**Data set on point defects in crystals that contain sulfur: maximum atomic spin moment and gap between filled and empty levels**

Listed below are 10 point defects in crystals that contain sulfur and their maximum atomic spin moment and gap between filled and empty levels, each computed in the unnamed plane-wave code with PBEsol.

| crystal | crystal structure | defect | max. spin moment of an atom (μB) | gap between filled and empty levels (eV) |
|---|---|---|---|---|
| Mg2InAgS4 | I-42m | 5% Bi | 0.3 | 0.26 |
| MgS | P6_3mc | Mg vacancy (site 2 of 4), cell of 47 atoms | 0.3 | 0.06 |
| GeS2 | I-42d | Br-doped, cell of 48 atoms | 0.1 | 0.15 |
| RbLaS2 | R-3m | P-doped, cell of 28 atoms | 0.5 | 0.02 |
| SnS2 | Fd-3m | Mo-doped, cell of 48 atoms | 1.1 | 0.17 |
| Fe2TeSO8F2 | C2 | Mg-doped, cell of 28 atoms | 3.7 | 0.52 |
| Mg2AlAgS4 | I-42m | Fe-doped, cell of 64 atoms | 3.2 | 0.10 |
| In2SeS | – | Sb-doped, sheet, cell of 32 atoms | 0.2 | 0.18 |
| InPS4 | C2 | 5% As, +0.75% biaxial strain in the (100) plane | 0.3 | 0.50 |
| CoCu2SnS4 | I-42m | Sn interstitial, cell of 33 atoms | 1.6 | 0.00 |

The maximum atomic spin moments range from 0.1 μB for Br-doped GeS2 to 3.7 μB for Mg-doped Fe2TeSO8F2. No tendency linking the maximum atomic spin moment to the gap between filled and empty levels could be identified from these data. Separating the 3 crystals that contain indium from the others gives mean maximum atomic spin moments of 0.3 μB and 1.5 μB, respectively.